### Films with (100) faces compared by surface energy and minimum direct gap

The values below are calculated with PBEsol in the unnamed plane-wave code and cover the surface energy and minimum direct gap of 9 films with (100) faces.

```json
[
  {"crystal": "ZrO2(100)", "crystal structure": "P2_1/c", "film": "15.2 Å", "surface energy (J/m²)": 1.605, "minimum direct gap (eV)": 3.424},
  {"crystal": "SiGeN2O(100)", "crystal structure": "P2_1", "film": "4.8 Å", "surface energy (J/m²)": 1.695, "minimum direct gap (eV)": 2.860},
  {"crystal": "TiGeO4(100)", "crystal structure": "Cmmm", "film": "6.4 Å", "surface energy (J/m²)": 0.478, "minimum direct gap (eV)": 2.626},
  {"crystal": "GeO2(100)", "crystal structure": "rutile", "film": "11.1 Å", "surface energy (J/m²)": 1.055, "minimum direct gap (eV)": 2.076},
  {"crystal": "Zn2CdTe3(100)", "crystal structure": "I-4m2", "film": "6.6 Å", "surface energy (J/m²)": 0.324, "minimum direct gap (eV)": 1.615},
  {"crystal": "Zn5TeSe4(100)", "crystal structure": "I-4m2", "film": "8.1 Å", "surface energy (J/m²)": 0.375, "minimum direct gap (eV)": 1.595},
  {"crystal": "Mg2SbN3(100)", "crystal structure": "Cmc2_1", "film": "5.1 Å", "surface energy (J/m²)": 1.350, "minimum direct gap (eV)": 1.298},
  {"crystal": "AlGa2In3P6(100)", "crystal structure": "C2", "film": "12.0 Å", "surface energy (J/m²)": 0.742, "minimum direct gap (eV)": 1.221},
  {"crystal": "SiGeO4(100)", "crystal structure": "Pmn2_1", "film": "7.0 Å", "surface energy (J/m²)": 2.480, "minimum direct gap (eV)": 1.128}
]
```

Knowing the surface energy of a crystal here says little about its minimum direct gap.